We begin with a table of 12 point defects in crystals that contain aluminium and their defect formation energy, maximum shift of a host atom and outward shift of the neighbours. The values come from calculations with PET-OMAD-S, carried out in UPET.

| crystal | crystal structure | defect | defect formation energy (eV) | max. shift of a host atom (Å) | mean outward shift of neighbours (Å) |
|---|---|---|---|---|---|
| Al2Pt | antifluorite | Al-on-Pt antisite, cell of 48 atoms | 0.205 | 0.08 | 0.08 |
| AlAs | zinc blende | As-on-Al antisite, cell of 54 atoms | 2.888 | 0.09 | 0.09 |
| Al2AsP | P-4m2 | As-on-Al antisite, cell of 32 atoms | 2.234 | 0.10 | 0.09 |
| Al2Ga4P5N | C2 | Ga vacancy (next to 4 P), cell of 35 atoms | 3.975 | 0.64 | -0.29 |
| ZrAl3 | I4/mmm | Zr-on-Al antisite (site 1 of 3), cell of 40 atoms | 3.558 | 0.08 | 0.04 |
| Al3Ag | Cu3Au type | Ag-on-Al antisite, cell of 32 atoms | -0.530 | 0.02 | 0.00 |
| Al4CuPt | I422 | Al-on-Pt antisite, cell of 24 atoms | 2.421 | 0.12 | 0.03 |
| Al2Cu | CdI2 type | Cu-on-Al antisite, cell of 27 atoms | -0.285 | 0.05 | -0.04 |
| Al2BiSb | Pm | Sb-on-Al antisite (site 6 of 6), cell of 24 atoms | 0.782 | 0.23 | 0.22 |
| Al4Ga2As3N3 | P3m1 | N vacancy (next to 4 Al), cell of 35 atoms | 3.132 | 0.42 | 0.07 |
| Al5Rh | Amm2 | Rh vacancy, cell of 35 atoms | 2.906 | 0.13 | -0.02 |
| AlGa5P2N4 | P3m1 | Al-on-P antisite (next to 4 Ga), cell of 36 atoms | 1.896 | 0.25 | 0.07 |

For these crystals the outward shift of the neighbours does not follow the defect formation energy in any clear way. Among the crystals in the table, the Sb-on-Al antisite in Al2BiSb has the largest outward shift of the neighbours (0.22 Å), and the Ga vacancy in Al2Ga4P5N has the smallest outward shift of the neighbours (-0.29 Å). Here we consider neutral defects only, and the energies assume that atoms are exchanged with the pure elements.